Computed with PBE+D3(BJ) (Quantum ESPRESSO): layer spacing, band gap and ionisation energy for 10 sheets that contain bromine.

| crystal | form | layer spacing (Å) | band gap (eV) | ionisation energy (eV) |
|---|---|---|---|---|
| Mg2BrCl3 | 2 layers | 6.06 | 5.453 | 7.835 |
| ZnCdBr2Cl2 | 2 layers | 6.12 | 3.304 | 7.205 |
| CdBr2 | 3 layers | 6.33 | 2.964 | 7.198 |
| BiBr3 | 2 layers | 6.46 | 2.860 | 7.090 |
| ZnCdBr4 | 2 layers | 6.28 | 3.101 | 7.039 |
| CdHgBr4 | 2 layers | 6.33 | 2.014 | 6.937 |
| LiInI2Br2 | 2 layers | 6.63 | 1.562 | 6.655 |
| SbBr3 | 2 layers | 6.45 | 2.366 | 6.593 |
| AuBr | 3 layers | 6.23 | 1.562 | 5.311 |
| Sn2BrN | 2 layers | 10.92 | 0.388 | 5.286 |

Where the ionisation energy is higher, the band gap is mostly larger as well. An exception: CdBr2 has a higher ionisation energy than ZnCdBr4 (7.198 eV, 7.039 eV), and still its band gap is smaller (2.964 eV, 3.101 eV). At 5.453 eV, the band gap of Mg2BrCl3 is the largest here. The band gap of Sn2BrN, 0.388 eV, is the smallest.